# Distance to the site's neighbours, maximum gap near the Fermi level and change in volume per atom for point defects in crystals that contain oxygen

Calculated distance to the site's neighbours, maximum gap near the Fermi level and change in volume per atom for 9 point defects in crystals that contain oxygen are given in the table. The calculations used PBEsol as implemented in VASP.

```
crystal    crystal structure                                                                defect  mean distance to neighbours (Å)  max. gap near the Fermi level (eV)  change in volume (%)
Li3MnO2F2               Cmmm                                            Ni-doped, cell of 32 atoms                           1.8803                                0.35                 -1.27
ZrO2                  rutile                        6.25% F, +1% biaxial strain in the (001) plane                           2.2701                                3.70                  0.37
SrTiO3                I4/mcm                                            Nb-doped, cell of 40 atoms                           1.9711                                2.02                  1.21
Mg4Zn3O7                R-3m                                                              11.1% In                           2.2116                                1.70                  2.97
LiNbO3                   R3c                                                                25% Ru                           2.0935                                1.43                  0.11
LiNbO2              P6_3/mmc                                                                25% Na                           2.3119                                2.18                  3.78
Cu5Ag3O4                  Pm                                                                 25% N                           1.7797                                0.29                 -1.17
MgO                rock salt                                             F-doped, cell of 32 atoms                           2.2190                                4.09                  3.46
SiGeO4                  Cmmm  Ag-doped, −2.25% biaxial strain in the (001) plane, cell of 24 atoms                           1.9787                                1.82                  1.97
```

The maximum gap near the Fermi level and the distance to the site's neighbours broadly rise together. Crystals with a larger maximum gap near the Fermi level mostly also have a larger distance to the site's neighbours. One departure from the trend: Nb-doped SrTiO3 has a larger maximum gap near the Fermi level than Mg4Zn3O7 with 11.1% In (2.02 eV versus 1.70 eV), while its distance to the site's neighbours is smaller (1.9711 Å versus 2.2116 Å). F-doped MgO and LiNbO2 with 25% Na form a further exception: F-doped MgO has the larger maximum gap near the Fermi level (4.09 eV against 2.18 eV), yet its distance to the site's neighbours of 2.2190 Å is smaller than the 2.3119 Å of LiNbO2 with 25% Na. Of the crystals listed, F-doped MgO has the largest maximum gap near the Fermi level, at 4.09 eV, while Cu5Ag3O4 with 25% N has the smallest, at 0.29 eV.